**Table of volumes per atom for crystals of space group P3m1**

Calculations with SevenNet-0+D3(BJ) in SevenNet 0.13.0 gave the volumes per atom of the 17 crystals of space group P3m1 shown below. The mean atomic mass is not a computed result. It follows from the chemical formula.

```
crystal      volume per atom (Å³)  mean atomic mass (u)
MgZnO2                       12.0                  30.4
CaGaGeH                      17.0                  45.9
Sn2SeS3                      22.7                  68.8
TiSn3Se4S4                   22.7                  70.7
Mo2Se3S                      19.4                  76.8
Ga3SbAs2                     24.6                  80.1
Al2GaSb3                     29.1                  81.5
ZnCdSe2                      25.6                  83.9
Sn2Se3S                      24.0                  84.4
AlGa2Sb3                     29.0                  88.6
SrInAs                       29.0                  92.5
Mo2Te2SeS                    21.5                  93.0
MgZnCdTe3                    31.9                  97.5
Cd4TeSe3                     30.1                 101.8
W2TeSe2S                     20.5                 114.2
HgCdSe2                      29.2                 117.7
Bi5AsTe3Se3                  30.1                 145.0
```

The volume per atom and the mean atomic mass broadly increase together across the table. An exception is Al2GaSb3. With a larger volume per atom than W2TeSe2S (29.1 Å³ and 20.5 Å³), it has the lower mean atomic mass (81.5 u and 114.2 u). A further exception is Ga3SbAs2, which has a larger volume per atom than Mo2Te2SeS (24.6 Å³ against 21.5 Å³), yet its mean atomic mass is lower: 80.1 u against 93.0 u. No crystal in the table exceeds the volume per atom of MgZnCdTe3, which is 31.9 Å³. None falls below that of MgZnO2, which is 12.0 Å³. Dividing the table by whether the crystals contain cadmium gives 4 crystals with a mean volume per atom of 29.2 Å³ and a remainder with a mean of 23.2 Å³.